The Young's modulus and longitudinal speed of sound of 12 crystals that contain germanium were computed with SevenNet-0 in SevenNet 0.13.0. The table collects the results.

```
crystal     structure  Young's modulus (GPa)  longitudinal speed of sound (km/s)
Ge3SnPb3C          Cm                  20.44                               2.812
NiPd2IrGe2     P2_1/m                  60.81                               3.892
K2BaGeO4          I-4                  29.84                               3.980
Na8GeSnO6          P1                  42.92                               4.254
Ti2NiPtGe2      P-4m2                  70.06                               4.453
SiGe3           P-4m2                  62.63                               4.476
BaGe2O5           P-1                 108.30                               4.762
CoSiGe         P4/mmm                  63.83                               4.980
Ca6GeSnO2       Fm-3m                  80.88                               5.294
TiWSi2Ge2        F222                 151.86                               5.472
Co2SiGe          P2_1                 177.25                               5.827
VGeO4         P-42_1m                 211.69                               7.825
```

Where the Young's modulus is higher, the longitudinal speed of sound is usually higher too. NiPd2IrGe2 and K2BaGeO4 go against this tendency. The Young's modulus of NiPd2IrGe2 is higher (60.81 GPa against 29.84 GPa), yet its longitudinal speed of sound is lower (3.892 km/s against 3.980 km/s). At 211.69 GPa, the Young's modulus of VGeO4 is the highest in the set. The Young's modulus of Ge3SnPb3C is the lowest, at 20.44 GPa. The mean Young's modulus is 48.08 GPa over the 3 crystals that contain tin and 104.03 GPa over the remaining ones.